For 14 crystals of space group P4/mmm, I calculated the mean nearest-neighbour distance and density with PBE in VASP. The results are in the table below. The column for mean atomic mass requires no calculation, since it follows from the formula.

```
crystal     mean nearest-neighbour distance (Å)  density (g/cm³)  mean atomic mass (u)
MoSO6                                     1.703            4.063                    28
TiAg2MoO6                                 2.062            6.309                    46
Ba2VInO6                                  2.158            6.296                    54
Na2TaBiO6                                 2.168            6.490                    53
K2TaBiO6                                  2.205            6.588                    56
BaPdO2                                    2.254            7.040                    69
Cu2Hg2N                                   2.267           10.097                   108
CaMgO2                                    2.294            3.304                    24
MnFe4Co2Pt                                2.474           10.031                    74
CoWSi2                                    2.509            9.836                    75
SnPbSeS                                   3.015            6.589                   109
Cs2CdPbBr6                                3.085            4.512                   106
AlIn3                                     3.166            6.201                    93
CsTlIBr2                                  3.241            4.757                   125
```

- The mean nearest-neighbour distance ranges from 1.703 Å for MoSO6 to 3.241 Å for CsTlIBr2.
- The mean atomic mass and the mean nearest-neighbour distance tend to rise together: crystals with a higher mean atomic mass mostly show a larger mean nearest-neighbour distance.
- An exception can be seen in Ba2VInO6, whose mean atomic mass (54 u) is higher than that of CaMgO2 (24 u), while its mean nearest-neighbour distance (2.158 Å) is smaller than that of CaMgO2 (2.294 Å).
- A further exception concerns Cu2Hg2N and CoWSi2: Cu2Hg2N has the higher mean atomic mass of the two (108 u against 75 u), yet its mean nearest-neighbour distance is smaller than that of CoWSi2 (2.267 Å against 2.509 Å).
- The mean atomic mass is 108 u for Cu2Hg2N and 109 u for SnPbSeS, practically the same. The mean nearest-neighbour distance, by contrast, is 2.267 Å and 3.015 Å respectively.